Table contents: density and volume per atom of 6 crystals of space group P2_1/m, from r2SCAN calculations performed with the unnamed plane-wave code. The mean atomic mass is not a calculated quantity. It follows directly from the chemical formula.

| crystal | mean atomic mass (u) | density (g/cm³) | volume per atom (Å³) |
|---|---|---|---|
| Bi | 209 | 10.1 | 34.3 |
| Ga | 70 | 6.4 | 18.2 |
| MoTe2 | 117 | 7.1 | 27.5 |
| V2O5 | 26 | 3.7 | 11.6 |
| HfO3 | 57 | 8.1 | 11.6 |
| Na | 23 | 1.0 | 37.8 |

The density of Bi, 10.1 g/cm³, is the maximum of the set. The minimum, 1.0 g/cm³, belongs to Na. Crystals with a higher mean atomic mass tend to have a higher density. For Ga and HfO3 the trend does not hold: Ga has the higher mean atomic mass (70 u, 57 u for HfO3), and its density of 6.4 g/cm³ is lower than the 8.1 g/cm³ of HfO3. Density is the mean atomic mass divided by the volume per atom. For Ga the volume per atom is 18.2 Å³, against 11.6 Å³ for HfO3, which makes Ga less dense despite its heavier atoms.